# Calculated band gaps of crystals that contain caesium

For 17 crystals that contain caesium, the band gaps were calculated with r2SCAN using VASP, and the results are given in the table. The calculations were carried out on structures that had already been relaxed with PBEsol. The mean atomic mass listed in the table is obtained from the formula alone, not from the calculations.

```
crystal              mean atomic mass (u)  band gap (eV)
Cs2AgSbBr6 (P4/mmm)                  97.5          0.000
CsTi2PC (P4mm)                       54.3          0.000
Cs2LiTe3 (Cmcm)                     109.3          0.000
CsVCuN2 (P-4m2)                      55.1          0.000
Cs2ZrHfBr6 (P-3m1)                  101.5          0.000
CsTaTe3 (P6_3/mmc)                  139.3          0.000
Cs3Bi2 (C2/c)                       163.3          0.000
CsLuScAsC (P4mm)                     88.0          0.793
CsAuTe (Pmma)                       152.5          1.407
Cs6ZnSnTe6 (Cm)                     124.8          1.429
Cs2TeI6 (Fm-3m)                     128.3          1.445
CsLiSe2 (P6_3/mmc)                   74.4          1.479
Cs2NiO2 (I4/mmm)                     71.3          1.892
Cs3Sb2Br9 (P-3m1)                    97.2          2.015
CsKS (half-Heusler)                  68.0          2.470
CsPbI3 (Pnma)                       144.2          2.836
CsCl (rock salt)                     84.2          5.582
```

For the crystals considered here, mean atomic mass and band gap vary largely independently of each other.